## Table of volume per atom and density for crystals of two elements

The table lists volume per atom and density for 6 crystals of two elements, calculated at the BLYP level with ABINIT. The formula alone fixes the mean atomic mass, so this column is not a computed result.

| crystal | structure | volume per atom (Å³) | mean atomic mass (u) | density (g/cm³) |
|---|---|---|---|---|
| TiAl3 | I4/mmm | 16.5 | 32 | 3.25 |
| PtMo | WC type | 16.3 | 146 | 14.83 |
| NbP | I4_1md | 16.8 | 62 | 6.12 |
| SiC | wurtzite | 10.8 | 20 | 3.09 |
| MoAs2 | fluorite | 20.4 | 82 | 6.66 |
| TiB2 | P6/mmm | 8.8 | 23 | 4.37 |

Among these crystals, the highest density belongs to PtMo and the lowest density to SiC. In general, the mean atomic mass is higher where the density is higher. TiB2 and TiAl3 go against this tendency: TiB2 has the higher density (4.37 g/cm³ against 3.25 g/cm³), yet its mean atomic mass is lower (23 u against 32 u). Despite heavier atoms, TiAl3 has the lower density. The reason is the volume per atom: 16.5 Å³ for TiAl3 against 8.8 Å³ for TiB2. Density is the mean atomic mass divided by that volume.